The table lists change in volume per atom and maximum gap near the Fermi level for 9 point defects in crystals that contain oxygen. All values were calculated with PBEsol in CP2K 2026.2.

```
crystal    crystal structure                      defect  change in volume (%)  max. gap near the Fermi level (eV)
TaNbO5                    Pm                       5% Cl                   1.0                                1.83
RbLiTa2O6               Pmm2                     8.33% F                   1.0                                2.11
Bi2SeO2               I4/mmm  Ta-doped, cell of 25 atoms                   3.1                                0.82
TiO2                      C2                      25% Al                   1.7                                3.14
SrBi2O6                P-31m   S-doped, cell of 27 atoms                   3.0                                0.40
WO3                   P4/ncc                    12.5% In                   6.5                                0.56
Ta2O5                   Cmmm                    12.5% Bi                   2.8                                0.76
SnSiO4                  P2_1                     12.5% F                  10.6                                1.60
Ga2O3                   R-3c                      25% Zr                  14.4                                2.25
```

The change in volume per atom does not follow the maximum gap near the Fermi level in any clear way.